For 12 crystals that contain potassium, the bulk modulus, density, minimum optical phonon frequency and formation energy were calculated with SevenNet-l3i5 using SevenNet. The results are collected in the following table.

```
crystal,bulk modulus (GPa),density (g/cm³),min. optical phonon at Γ (cm⁻¹),formation energy (eV/atom)
KAgMo2C2 (P-6m2),94.8,6.20,52,0.462
KNaCo4Se4 (C2/m),39.2,5.27,12,-0.472
KNa2Te3 (P-62m),20.3,3.51,27,-0.769
KTlBr2 (P-3m1),15.4,4.32,32,-1.396
K3SbO3 (I-43m),22.7,3.02,41,-1.547
KLaRu2O6 (P4/mmm),167.5,6.25,41,-1.681
K2NbSbO6 (Amm2),131.1,4.87,111,-1.986
K2TaSbO6 (Fm-3m),176.5,6.10,141,-2.119
KGdSeO (R3m),44.1,5.31,81,-2.138
Cs4KF5 (C2/m),19.6,4.10,40,-2.685
K2CaF4 (I4/mmm),36.4,2.39,-29,-3.273
KLaHf2O6 (Pmm2),146.0,7.41,43,-3.300
```

Among the entries, K2TaSbO6 has the highest bulk modulus, at 176.5 GPa, and KTlBr2 has the lowest bulk modulus, at 15.4 GPa. In general, the bulk modulus is higher where the density is higher. Against this tendency, KTlBr2 has a higher density than K2CaF4 (4.32 g/cm³ and 2.39 g/cm³) but a lower bulk modulus (15.4 GPa and 36.4 GPa). A comparison of group means shows that the 6 crystals that contain oxygen average 114.7 GPa in bulk modulus, and the others 37.6 GPa.

By convention, imaginary phonon frequencies appear in the table with a negative sign. A structure exhibiting one or more of them is not stable in its present form.